For this screening we calculated the lattice parameter a and net spin moment per atom of 7 crystals of space group P4/mbm that contain gold using PBE+U as implemented in VASP 6.6.1, and the results are collected in the table. Unlike the other columns, the mean atomic mass is taken straight from the formula.

| crystal | a (Å) | mean atomic mass (u) | net moment per atom (μB) |
|---|---|---|---|
| Eu2CdAu2 | 8.093 | 162.05 | 2.88 |
| Eu2Au2Pb | 8.350 | 181.01 | 2.88 |
| Eu2InAu2 | 8.098 | 162.54 | 2.90 |
| Gd2Au2Pb | 8.197 | 183.13 | 2.91 |
| Gd2Au2Sn | 8.046 | 165.43 | 2.91 |
| Eu2AlAu2 | 7.721 | 144.97 | 2.92 |
| Gd2CdAu2 | 7.991 | 164.17 | 3.05 |

There is a general tendency for a larger lattice parameter a to come with a smaller net spin moment per atom, with some exceptions. An exception to this trend shows up with Gd2Au2Pb and Eu2CdAu2. Although Gd2Au2Pb has the larger lattice parameter a of the two (8.197 Å against 8.093 Å), its net spin moment per atom is larger, at 2.91 μB against 2.88 μB. The lattice parameter a spans from 7.721 Å for Eu2AlAu2 up to 8.350 Å for Eu2Au2Pb.